Computed ionisation energy, electron affinity and band gap of films with (100) faces

This table gives the ionisation energy, electron affinity and band gap of 13 films with (100) faces. The values come from revTPSS calculations run in VASP. A prior relaxation with PBEsol provided the structures for these calculations.

```
crystal,crystal structure,film,ionisation energy (eV),electron affinity (eV),band gap (eV)
CsHF2(100),–,"9 Å, F at the surface",7.5,0.8,6.67
Cs3H3Br2F4(100),–,"9 Å, Br at the surface",6.4,1.9,4.52
BaZnSO(100),Cmcm,9.8 Å,4.5,2.3,2.25
YSc2InN4(100),I-4m2,9.3 Å,3.6,2.5,1.11
SiO2(100),P2_1,8.7 Å,8.3,2.8,5.49
TaAlO4(100),C2/m,11.6 Å,7.7,3.6,4.06
Mg2SiSnO6(100),–,"10 Å, Sn at the surface",6.4,3.8,2.51
Sc2GeTe2Se2(100),Imm2,8.4 Å,4.5,4.0,0.42
AlGa2SbAs2(100),Imm2,8.3 Å,4.8,4.1,0.73
In2TeS(100),Pmn2_1,8.4 Å,5.3,4.3,1.01
MgTa2O6(100),P4_2/mnm,9.5 Å,8.1,4.6,3.45
Hf3Sn2O10(100),–,"9 Å, Sn at the surface",5.5,4.9,0.63
GeSnO4(100),–,"10 Å, O at the surface",7.8,7.0,0.80
```

The band gap ranges from 0.42 eV for Sc2GeTe2Se2(100) to 6.67 eV for CsHF2(100). The electron affinity and the band gap tend to move in opposite directions. Where the electron affinity is larger, the band gap is mostly smaller. TaAlO4(100) and BaZnSO(100) form an exception. The electron affinity of TaAlO4(100) is 3.6 eV, against 2.3 eV for BaZnSO(100). The band gap of TaAlO4(100) is 4.06 eV, which is larger than the 2.25 eV of BaZnSO(100). MgTa2O6(100) is a further exception. Its electron affinity is larger than that of YSc2InN4(100), at 4.6 eV against 2.5 eV. Its band gap is nevertheless larger, at 3.45 eV against 1.11 eV.